Computed net spin moment per atom, density of states near the Fermi level and surface energy for films with (100) faces that contain germanium

This entry records the net spin moment per atom, density of states near the Fermi level and surface energy of 8 films with (100) faces that contain germanium. The values came from PBEsol calculations run in GPAW.

```
crystal	crystal structure	film	net moment per atom (μB)	DOS within 0.2 eV of the Fermi level (states/eV per atom)	surface energy (J/m²)
CaMn2Ge2(100)	I4/mmm	3.9 Å	1.264	0.75	1.59
MnFeGe2(100)	P2_1	4.6 Å	1.123	0.73	1.50
MgMnGe(100)	P4/nmm	3.8 Å	0.980	0.75	1.47
CoPdGe(100)	P4/nmm	3.6 Å	0.457	1.04	1.73
SrFePdGe2(100)	I-4m2	6.4 Å	0.351	0.58	1.23
TaMnGe4(100)	C2/m	12.4 Å	0.267	0.55	1.19
TiVNiGe(100)	Pmn2_1	6.3 Å	0.260	1.12	1.98
CoRuSiGe(100)	P2_1	4.6 Å	0.159	0.97	2.25
```

The surface energy ranged from 1.19 J/m² for TaMnGe4(100) up to 2.25 J/m² for CoRuSiGe(100). Crystals with a higher density of states near the Fermi level mostly had a higher surface energy as well. One case ran the other way: MgMnGe(100), with the higher density of states near the Fermi level (0.75 states/eV per atom against 0.73 states/eV per atom for MnFeGe2(100)), had a surface energy of 1.47 J/m², lower than the 1.50 J/m² of MnFeGe2(100). The mean surface energy was 1.44 J/m² among the 4 crystals that contain manganese and 1.80 J/m² among the rest.